Table of mean nearest-neighbour distance and surface energy for films that contain tungsten

The values below are mean nearest-neighbour distance and surface energy of 11 films that contain tungsten, computed with SevenNet-l3i5 as implemented in SevenNet 0.13.0.

| crystal | crystal structure | film | mean nearest-neighbour distance (Å) | surface energy (J/m²) |
|---|---|---|---|---|
| TaWN2(11-20) | P3m1 | 7.6 Å | 1.983 | 1.0 |
| TiWN2(10-10) | P-3m1 | 4.9 Å | 2.076 | 1.1 |
| CuW(010) | Cmme | 8.2 Å | 2.530 | 2.6 |
| WMoN2(100) | Imm2 | 8.5 Å | 2.123 | 1.6 |
| TiW2(100) | Fmmm | 6.3 Å | 2.602 | 4.0 |
| WMo2(110) | I4/mmm | 8.9 Å | 2.678 | 2.9 |
| IrWO5(110) | Amm2 | 4.1 Å | 1.847 | 0.9 |
| Ni3W2Si(10-10) | P6_3/mmc | 4.1 Å | 2.381 | 3.1 |
| WMoN(100) | I-4m2 | 8.5 Å | 2.055 | 1.8 |
| WN(10-10) | wurtzite | 7.6 Å | 1.950 | 1.2 |
| ZrVWC2(11-20) | R3m | 7.7 Å | 2.064 | 3.1 |

Most crystals with a higher surface energy also show a larger mean nearest-neighbour distance, although the pattern is not strict. Compare ZrVWC2(11-20) and CuW(010): the surface energy is 3.1 J/m² for ZrVWC2(11-20) and 2.6 J/m² for CuW(010), yet the mean nearest-neighbour distance of ZrVWC2(11-20), 2.064 Å, is smaller than that of CuW(010), 2.530 Å. The 5 crystals that contain nitrogen have a mean surface energy of 1.3 J/m², the others a mean of 2.8 J/m².